**Computed formation energy, band gap and mean nearest-neighbour distance for crystals of space group Cm**

The formation energy, band gap and mean nearest-neighbour distance reported here for 17 crystals of space group Cm are calculated values. I obtained them with vdW-DF-cx, as implemented in SIESTA, and list them in the table. I obtained the mean atomic mass from the chemical formula alone, not from the calculations.

```
crystal,formation energy (eV/atom),band gap (eV),mean nearest-neighbour distance (Å),mean atomic mass (u)
Al2Ga2Sb3As,-0.196,0.306,2.5838,79.2
In6Bi2Sb3P,-0.009,0.000,2.7736,125.3
Si3Ge2C,0.276,0.000,2.1278,40.3
BaSr2CdFe2O6,-2.135,0.000,2.1066,52.7
Ga8Sb3As5,-0.223,0.000,2.5153,81.1
GePbO2,-1.206,1.312,2.0526,78.0
Ge2Sn3C,0.461,0.000,2.4173,85.6
Ge2Sn2Se7S,-0.304,0.000,2.6132,80.6
MgZnO2,-2.308,2.020,1.9809,30.4
GaInSbAs,-0.119,0.000,2.5907,95.3
InB2N3,-0.600,0.000,1.6497,29.7
Ga2In4Sb2AsP3,-0.147,0.000,2.5463,84.2
In8Sb3As5,-0.120,0.000,2.6913,103.7
In6Sb3As2P,-0.102,0.000,2.6850,102.9
Mg2ZnCdSe4,-0.940,1.504,2.5507,67.8
AlB2N3,-1.149,1.565,1.5632,15.1
Si2Ge2Se7S,-0.345,0.000,2.4720,65.5
```

In this set, the mean nearest-neighbour distance is largest for In6Bi2Sb3P and smallest for AlB2N3, at 2.7736 Å and 1.5632 Å respectively. As a rule, though not without exception, a crystal with a larger mean nearest-neighbour distance also has a higher mean atomic mass here. This does not hold for Al2Ga2Sb3As and Ge2Sn3C. Although Al2Ga2Sb3As has the larger mean nearest-neighbour distance (2.5838 Å against 2.4173 Å), its mean atomic mass (79.2 u) is lower than that of Ge2Sn3C (85.6 u).